**Computed elastic constant C12, longitudinal speed of sound, Debye temperature and minimum optical phonon frequency across crystals that contain niobium**

Here you will find 6 crystals that contain niobium together with their elastic constant C12, longitudinal speed of sound, Debye temperature and minimum optical phonon frequency. Every value comes from a SevenNet-0 calculation run in SevenNet.

| crystal | C12 (GPa) | longitudinal speed of sound (km/s) | elastic Debye temperature (K) | min. optical phonon at Γ (cm⁻¹) |
|---|---|---|---|---|
| TiTaNb2Co8 (P3m1) | 179.86 | 5.365 | 322.9 | 55.1 |
| NbSi7C8 (P3m1) | 138.04 | 9.718 | 803.5 | 68.4 |
| HfNbFe4 (F-43m) | 120.86 | 4.688 | 317.0 | 99.2 |
| Hf3NbAl12 (Im-3m) | 99.98 | 4.836 | 251.8 | 60.5 |
| Ti2Ta2NbRu5 (P4/mmm) | 206.98 | 4.917 | 230.8 | 33.6 |
| TaNbCN (P-6m2) | 161.14 | 6.357 | 492.1 | 64.2 |

The highest minimum optical phonon frequency in this set belongs to HfNbFe4 (99.2 cm⁻¹). The lowest belongs to Ti2Ta2NbRu5 (33.6 cm⁻¹). Looking at elastic constant C12 and minimum optical phonon frequency side by side, most crystals with a higher elastic constant C12 show a lower minimum optical phonon frequency.

One exception is NbSi7C8. Its elastic constant C12 is higher than that of Hf3NbAl12 (138.04 GPa against 99.98 GPa), yet its minimum optical phonon frequency is higher (68.4 cm⁻¹ against 60.5 cm⁻¹). Grouping the rows helps here: the crystals that contain tantalum, 3 in all, have a mean minimum optical phonon frequency of 51.0 cm⁻¹, and the others have a mean of 76.0 cm⁻¹.